# Crystals of space group Pm that contain phosphorus, with density and volume per atom

The table lists density and volume per atom for 7 crystals of space group Pm that contain phosphorus. All values were calculated with PBE+D3(BJ) in SIESTA.

| crystal | density (g/cm³) | volume per atom (Å³) |
|---|---|---|
| GaIn3As2P2 | 4.971 | 26.137 |
| Al8As3P5 | 2.880 | 21.457 |
| Ga4As3P | 4.888 | 22.701 |
| In4As3P | 5.243 | 28.306 |
| In8As3P5 | 4.972 | 27.098 |
| Ga8As3P5 | 4.509 | 21.578 |
| Al4As3P | 3.357 | 22.488 |

At 28.306 Å³, the volume per atom of In4As3P is the largest in the table. The smallest is that of Al8As3P5, at 21.457 Å³. Where the density is higher, the volume per atom is usually larger as well. Compare Ga8As3P5 (density 4.509 g/cm³, volume per atom 21.578 Å³) with Al4As3P (density 3.357 g/cm³, volume per atom 22.488 Å³). Ga8As3P5 has the higher density, yet the smaller volume per atom. Density is the mean atomic mass divided by the volume per atom. With mass in u and volume in Å³, the quotient is multiplied by 1.6605 to give g/cm³. The mean volume per atom is 27.180 Å³ for the 3 crystals that contain indium and 22.056 Å³ for all others. Down one group of the periodic table, with all else fixed, the volume per atom increases steadily: Al4As3P 22.488 Å³, Ga4As3P 22.701 Å³, In4As3P 28.306 Å³.